This table covers 9 crystals of space group Pmmm. Their Debye temperature and volume per atom come from MACE-MPA-0 calculations run in MACE.

| crystal | elastic Debye temperature (K) | volume per atom (Å³) |
|---|---|---|
| TiVO4 | 652.4 | 10.55 |
| CrFeNi2 | 522.4 | 11.36 |
| Re3MoO12 | 571.3 | 13.80 |
| Al6Cu5Ag | 285.6 | 13.97 |
| TaCoIrRu | 418.4 | 14.11 |
| TiNbAl2Co2Pt2 | 352.8 | 14.18 |
| Ti2AlCu | 415.4 | 15.25 |
| Ti3NbSi2Ge2 | 389.5 | 15.81 |
| Ta2AgAu | 242.9 | 17.39 |

Ta2AgAu has the largest volume per atom, 17.39 Å³, while TiVO4 has the smallest, 10.55 Å³. As the Debye temperature increases, the volume per atom mostly decreases. Ti2AlCu and Al6Cu5Ag run against this tendency: Ti2AlCu has the higher Debye temperature (415.4 K against 285.6 K), yet its volume per atom is larger, 15.25 Å³ against 13.97 Å³.